For 7 crystals of space group C2/c, VASP calculations at the HSEsol level give the band gaps shown below. The structures used here were relaxed with PBE in advance. The column of mean atomic mass follows directly from each formula.

| crystal | band gap (eV) | mean atomic mass (u) |
|---|---|---|
| KMnS2 | 0.654 | 39.5 |
| NiP2 | 1.358 | 40.2 |
| Li5ZrP3 | 1.534 | 24.3 |
| Li3Ni2SbO6 | 2.482 | 29.7 |
| SrC2 | 3.501 | 37.2 |
| K2SiO3 | 4.228 | 25.7 |
| K2CO3 | 5.444 | 23.0 |

By and large, the crystals with the larger band gap are those with the lower mean atomic mass. Compare SrC2 with Li5ZrP3. With 3.501 eV, SrC2 has the larger band gap (against 1.534 eV), yet its mean atomic mass of 37.2 u is higher than the 24.3 u of Li5ZrP3. Averaged over the 3 crystals that contain oxygen, the band gap is 4.051 eV. Over the remaining crystals it is 1.762 eV.